Crystals that contain copper: maximum zone-centre phonon frequency without LO shift and basal-plane Drude plasma energy

Calculated values of maximum zone-centre phonon frequency without LO shift and basal-plane Drude plasma energy for 12 crystals that contain copper follow. All runs used PBEsol in VASP 6.6.1.

| crystal | structure | max. phonon at Γ, no LO shift (cm⁻¹) | basal-plane Drude plasma energy (eV) |
|---|---|---|---|
| InCu2Au | P4/mmm | 192 | 8.6 |
| In2CuAg | P-6m2 | 186 | 8.1 |
| NbAlCoCu | P4mm | 330 | 5.3 |
| CuAu2 | I4/mmm | 200 | 8.4 |
| Cu3Pd | I4/mmm | 250 | 6.8 |
| InCu2Sn | P-6m2 | 227 | 8.3 |
| AlCuRh2 | P4/mmm | 318 | 4.6 |
| Ta2AlCu | P4/mmm | 310 | 5.5 |
| NbCu2Pt | P4/mmm | 214 | 6.0 |
| Cu2PtRh | P4/mmm | 242 | 5.8 |
| NiCu2Ru | I4/mmm | 272 | 3.6 |
| AlCu | NiAs type | 288 | 6.2 |

The maximum zone-centre phonon frequency without LO shift ranges from 186 cm⁻¹ for In2CuAg to 330 cm⁻¹ for NbAlCoCu. Maximum zone-centre phonon frequency without LO shift and basal-plane Drude plasma energy mostly move in opposite directions here. Compare NbAlCoCu and NiCu2Ru: the maximum zone-centre phonon frequency without LO shift is 330 cm⁻¹ against 272 cm⁻¹, the basal-plane Drude plasma energy 5.3 eV against 3.6 eV, so NbAlCoCu combines a higher maximum zone-centre phonon frequency without LO shift with a basal-plane Drude plasma energy that is higher.